Results for films with (11-20) faces: ionisation energy and electron affinity

This table holds ionisation energy and electron affinity for 9 films with (11-20) faces. The values come from LDA calculations run in GPAW. The crystal structures had been relaxed with r2SCAN before these calculations.

\begin{tabular}{lrrrr}
\hline
crystal & crystal structure & film & ionisation energy (eV) & electron affinity (eV) \\
\hline
AlGa2Sb2As(11-20) & P3m1 & 6.4 Å & 5.1 & 4.9 \\
SrZrPI(11-20) & R3m & 8.1 Å & 2.7 & 2.7 \\
AlGa2Sb3(11-20) & P3m1 & 6.6 Å & 4.8 & 4.7 \\
Ga2AsN(11-20) & R3m & 7.2 Å & 5.2 & 4.6 \\
Si3Ge4C(11-20) & P3m1 & 9.4 Å & 4.7 & 4.7 \\
GaInF6(11-20) & R-3 & 12.9 Å & 10.0 & 6.9 \\
Si3Sn(11-20) & P3m1 & 10.0 Å, H-capped & 4.7 & 3.6 \\
SrAl2GaAs(11-20) & P3m1 & 8.5 Å & 3.6 & 3.5 \\
MgBe2As2(11-20) & P-3m1 & 3.8 Å & 5.7 & 3.8 \\
\hline
\end{tabular}

- The electron affinity ranges from 2.7 eV for SrZrPI(11-20) up to 6.9 eV for GaInF6(11-20).
- There is a tendency for the ionisation energy to be higher in crystals whose electron affinity is larger.
- The tendency does not hold for AlGa2Sb3(11-20) and MgBe2As2(11-20). The electron affinity of AlGa2Sb3(11-20) is larger, at 4.7 eV against 3.8 eV, but its ionisation energy is lower: 4.8 eV against 5.7 eV.
- The 5 crystals that contain gallium have a mean electron affinity of 4.9 eV. The others average 3.7 eV.